Results for crystals that contain ruthenium: formation energy, elastic constant C11 and elastic constant C12

The table below gives the formation energy, elastic constant C11 and elastic constant C12 of 12 crystals that contain ruthenium, as calculated with PBEsol in VASP.

| crystal | structure | formation energy (eV/atom) | C11 (GPa) | C12 (GPa) |
|---|---|---|---|---|
| Al2RhRu | Heusler | -0.91 | 390.2 | 133 |
| RuS2 | Pa-3 | -0.71 | 448.4 | 72 |
| Al3Ni2Ru | P-3m1 | -0.66 | 314.7 | 137 |
| HfRuTe | half-Heusler | -0.65 | 253.1 | 116 |
| Ti3AlRu2 | P4/mmm | -0.60 | 317.5 | 106 |
| NiRuSi2 | P4/mmm | -0.54 | 352.9 | 177 |
| Ga2IrRu | Heusler | -0.42 | 384.2 | 168 |
| NbIrRu2 | P4/mmm | -0.34 | 464.2 | 243 |
| PaInRu2 | Heusler | -0.33 | 223.0 | 175 |
| Ga3Ru2 | P6_3/mmc | -0.04 | 151.0 | 152 |
| RhRu3 | P-6m2 | -0.01 | 601.2 | 207 |
| Ru3Sb | Cu3Au type | 0.29 | 329.2 | 223 |

The formation energy is highest for Ru3Sb (0.29 eV/atom) and lowest for Al2RhRu (-0.91 eV/atom). Where the formation energy is higher, the elastic constant C12 is mostly higher too. An exception is seen with Ga3Ru2 and NiRuSi2: Ga3Ru2 has the higher formation energy (-0.04 eV/atom against -0.54 eV/atom), yet its elastic constant C12 (152 GPa) is lower than that of NiRuSi2 (177 GPa). A mean formation energy of -0.72 eV/atom is found for the 3 crystals that contain aluminium, compared with -0.31 eV/atom for the rest.